We calculated the maximum shift of a host atom and outward shift of the neighbours of 9 point defects in crystals that contain thallium with PBEsol as implemented in the unnamed code, and the table that follows reports the values obtained.

\begin{tabular}{lrrrr}
\hline
crystal & crystal structure & defect & max. shift of a host atom (Å) & mean outward shift of neighbours (Å) \\
\hline
TlAgTe & Pnma & Te vacancy, cell of 23 atoms & 2.501 & -0.91 \\
Tl2SiF6 & Fm-3m & Tl vacancy, cell of 35 atoms & 0.310 & 0.26 \\
InTlTe5 & I-4 & Te vacancy (4-fold site), cell of 27 atoms & 0.234 & -0.23 \\
Tl2O & – & Tl vacancy, sheet, cell of 35 atoms & 0.216 & 0.22 \\
ZrTlCuN2 & P-4m2 & Cu vacancy, cell of 39 atoms & 0.210 & 0.10 \\
YbTlSeS & R3m & Yb-on-Tl antisite, cell of 28 atoms & 0.195 & -0.18 \\
TlPd3 & I4/mmm & Tl-on-Pd antisite (site 3 of 3), cell of 32 atoms & 0.139 & 0.04 \\
TlCl & rock salt & Tl vacancy, cell of 31 atoms & 0.079 & 0.07 \\
AlTlNi6N2 & P4/mmm & Ni vacancy (14-fold site), cell of 39 atoms & 0.049 & -0.02 \\
\hline
\end{tabular}

At the upper end of the maximum shift of a host atom values stands the Te vacancy in TlAgTe with 2.501 Å, and at the lower end stands the Ni vacancy in AlTlNi6N2 with 0.049 Å. In the present set, the outward shift of the neighbours varies without any clear dependence on the maximum shift of a host atom.